The table below lists the maximum gap near the Fermi level and maximum shift of a host atom of 7 sulfur vacancies in crystals that contain sulfur, which I calculated with PBEsol in SIESTA 5.4.2.

| crystal | crystal structure | defect | max. gap near the Fermi level (eV) | max. shift of a host atom (Å) |
|---|---|---|---|---|
| Hf2SnS6 | – | S vacancy (next to 1 Hf and 2 Sn), sheet, cell of 26 atoms | 0.5 | 0.54 |
| BiSbS3 | C2 | S vacancy (next to 1 Bi and 1 Sb), cell of 29 atoms | 0.6 | 1.55 |
| Sb2S3 | – | S vacancy (3-fold site), sheet, cell of 29 atoms | 0.8 | 0.48 |
| Zn3BeSeS3 | R3m | S vacancy (next to 3 Be and 1 Zn), cell of 31 atoms | 1.2 | 0.83 |
| Zn3SeS2 | P3m1 | S vacancy (site 1 of 2), cell of 23 atoms | 1.3 | 0.69 |
| Zn3P2S8 | P-4n2 | S vacancy (3-fold site), cell of 25 atoms | 1.8 | 1.14 |
| CaS | I4/mmm | S vacancy, −1.5% biaxial strain in the (001) plane, cell of 31 atoms | 2.0 | 0.02 |

In this set, the maximum gap near the Fermi level and the maximum shift of a host atom appear to vary independently of each other. At one end of the range in maximum shift of a host atom stands the S vacancy in BiSbS3 with 1.55 Å, at the other the S vacancy in CaS with 0.02 Å.